Distance to the site's neighbours and maximum gap near the Fermi level for a set of point defects in crystals that contain antimony

The table below lists distance to the site's neighbours and maximum gap near the Fermi level for 14 point defects in crystals that contain antimony. All values were calculated with PBE+D3(BJ) in the unnamed plane-wave code.

```
crystal,crystal structure,defect,mean distance to neighbours (Å),max. gap near the Fermi level (eV)
BiSb3Te5Se,R3m,"N-doped, cell of 40 atoms",2.167,0.292
Sb2Se3,Pnma,"P-doped, cell of 40 atoms",2.559,0.836
ScSbTeSe2,R3m,"As-doped, cell of 35 atoms",2.634,0.352
SnSbPS6,R3,"In-doped, cell of 36 atoms",2.670,0.720
Sb2TeSeS,P2/m,"Al-doped, cell of 40 atoms",2.706,0.623
InSbTe2S,R3m,"P-doped, cell of 35 atoms",2.833,0.279
BiSbSe3,R3m,"25% Cd, −0.5% biaxial strain in the (0001) plane",2.874,0.357
BiSb3Te4S2,R3m,"Se-doped, cell of 30 atoms",2.902,0.398
SbI3,R-3,"Ge-doped, −0.5% biaxial strain in the (0001) plane, cell of 32 atoms",2.909,1.913
Sb2S3,R-3m,"7.14% Pb, −0.5% biaxial strain in the (0001) plane",2.925,0.330
Sb2Te3,R-3m,"Mg-doped, cell of 35 atoms",2.970,0.252
BiSbTeSe2,R3m,"Br-doped, cell of 35 atoms",3.038,0.365
Sb2SeSI2,P2_1/m,25% Pb,3.116,1.150
Sb4Te3Se3,Pm,"Pb-doped, cell of 40 atoms",3.122,0.480
```

Here the maximum gap near the Fermi level and the distance to the site's neighbours appear largely unrelated. The distance to the site's neighbours ranges from 2.167 Å for N-doped BiSb3Te5Se to 3.122 Å for Pb-doped Sb4Te3Se3.